This table lists the mean nearest-neighbour distances of 10 crystals of space group Cm. The values were calculated with PBE in GPAW. The mean atomic mass column was not calculated. It comes from the formula of each crystal.

\begin{tabular}{lrr}
\hline
crystal & mean nearest-neighbour distance (Å) & mean atomic mass (u) \\
\hline
Ge2Sn2TeSe3 & 2.74 & 93 \\
Al2In4Sb3N3 & 2.23 & 77 \\
In4Sb3As & 2.77 & 112 \\
Nb6AsP5 & 2.54 & 66 \\
In8Sb3As5 & 2.71 & 104 \\
Hf3Nb3C5 & 2.16 & 79 \\
SiSnC & 2.09 & 53 \\
In2AsP & 2.60 & 84 \\
CdPb3TeSe3 & 2.87 & 137 \\
TiWSnTe6 & 2.79 & 124 \\
\hline
\end{tabular}

When the mean atomic mass is higher, the mean nearest-neighbour distance is usually larger too. The trend does not hold for Hf3Nb3C5 and Nb6AsP5. Hf3Nb3C5 has a mean atomic mass of 79 u, while Nb6AsP5 has 66 u. However, Hf3Nb3C5 has a mean nearest-neighbour distance of 2.16 Å, which is smaller than the 2.54 Å of Nb6AsP5. Of all crystals in the table, CdPb3TeSe3 has the largest mean nearest-neighbour distance, at 2.87 Å. SiSnC has the smallest mean nearest-neighbour distance, at 2.09 Å.